Using the unnamed code and r2SCAN, we obtained the Young's modulus and longitudinal speed of sound of 13 crystals of space group Pm, listed in the table that follows.

| crystal | Young's modulus (GPa) | longitudinal speed of sound (km/s) |
|---|---|---|
| GaIn3P4 | 97 | 5.156 |
| GaInAsP | 100 | 4.955 |
| Al4SbAsP2 | 110 | 6.379 |
| Ga3InAs2P2 | 112 | 5.244 |
| Al4As3P | 114 | 6.424 |
| Y3AlN4 | 115 | 6.325 |
| Al2GaInP4 | 117 | 6.463 |
| Si7Sn | 145 | 7.410 |
| Cr2Pd3Pt5 | 173 | 4.335 |
| Si7C | 186 | 9.183 |
| Si3GeSn2N8 | 188 | 7.653 |
| Ga3AlN4 | 297 | 8.111 |
| SiGe2SnO8 | 362 | 8.563 |

Crystals with a higher longitudinal speed of sound mostly show a higher Young's modulus too, although not every pair need follow this. One exception is given by Al4SbAsP2 and Cr2Pd3Pt5: the longitudinal speed of sound is higher for Al4SbAsP2 (6.379 km/s) than for Cr2Pd3Pt5 (4.335 km/s), while the Young's modulus is lower for Al4SbAsP2 (110 GPa) than for Cr2Pd3Pt5 (173 GPa). The Young's modulus ranges from 97 GPa for GaIn3P4 to 362 GPa for SiGe2SnO8.